### Densities of states near the Fermi level of crystals that contain cobalt

For 10 crystals that contain cobalt, densities of states near the Fermi level were calculated with WC using SIESTA. The results are listed below. All structures had been relaxed with PBEsol before these calculations. The mean atomic mass column is derived from the formula and was not calculated.

```
crystal             DOS within 0.2 eV of the Fermi level (states/eV per atom)  mean atomic mass (u)
HfCo2Si2 (I4/mmm)                                                       0.509                 70.51
NbCo6W (P-6m2)                                                          0.943                 78.79
Ti3Co3Si2Ge (P-6)                                                       0.779                 49.91
Co3NiSi4 (R3)                                                           0.391                 43.48
Fe5Co4Ni (P4/mmm)                                                       0.923                 57.36
YCo5 (P6/mmm)                                                           1.528                 63.93
CoCuSi2 (Pmc2_1)                                                        0.304                 44.66
CoSi2 (fluorite)                                                        0.340                 38.37
Co3Pd2MoSi3 (Amm2)                                                      0.732                 63.32
Fe2CoNi2 (I4mm)                                                         0.901                 57.60
```

Density of states near the Fermi level is highest for YCo5 (1.528 states/eV per atom) and lowest for CoCuSi2 (0.304 states/eV per atom). Crystals with a higher mean atomic mass mostly have a higher density of states near the Fermi level as well. Compare HfCo2Si2 and Fe5Co4Ni: HfCo2Si2 has the higher mean atomic mass (70.51 u, 57.36 u), yet its density of states near the Fermi level of 0.509 states/eV per atom is lower than that of Fe5Co4Ni, 0.923 states/eV per atom.